# Results: shear modulus, Debye temperature and mean nearest-neighbour distance for crystals that contain nickel

I ran PBE calculations in VASP 6.6.1 for 6 crystals that contain nickel and collected their shear modulus, Debye temperature and mean nearest-neighbour distance in the table below.

```json
[
  {"crystal": "NaNiO2 (C2/m)", "shear modulus (GPa)": 63, "elastic Debye temperature (K)": 561.6, "mean nearest-neighbour distance (Å)": 2.02},
  {"crystal": "AlNi (CsCl type)", "shear modulus (GPa)": 72, "elastic Debye temperature (K)": 506.6, "mean nearest-neighbour distance (Å)": 2.51},
  {"crystal": "MnFeNi2 (P4/mmm)", "shear modulus (GPa)": 71, "elastic Debye temperature (K)": 434.5, "mean nearest-neighbour distance (Å)": 2.53},
  {"crystal": "Ni2Pd (CdI2 type)", "shear modulus (GPa)": 76, "elastic Debye temperature (K)": 397.9, "mean nearest-neighbour distance (Å)": 2.51},
  {"crystal": "ZnNi (P4/mmm)", "shear modulus (GPa)": 61, "elastic Debye temperature (K)": 388.6, "mean nearest-neighbour distance (Å)": 2.53},
  {"crystal": "InNi (CsCl type)", "shear modulus (GPa)": 39, "elastic Debye temperature (K)": 276.1, "mean nearest-neighbour distance (Å)": 2.73}
]
```

Sorting by mean nearest-neighbour distance roughly reverses the order by Debye temperature, since larger mean nearest-neighbour distances tend to come with lower Debye temperatures. An exception is MnFeNi2: its mean nearest-neighbour distance is larger than that of Ni2Pd (2.53 Å against 2.51 Å), yet its Debye temperature is higher (434.5 K against 397.9 K). Similar mean nearest-neighbour distance does not mean similar Debye temperature here: AlNi (2.51 Å, 506.6 K) and ZnNi (2.53 Å, 388.6 K).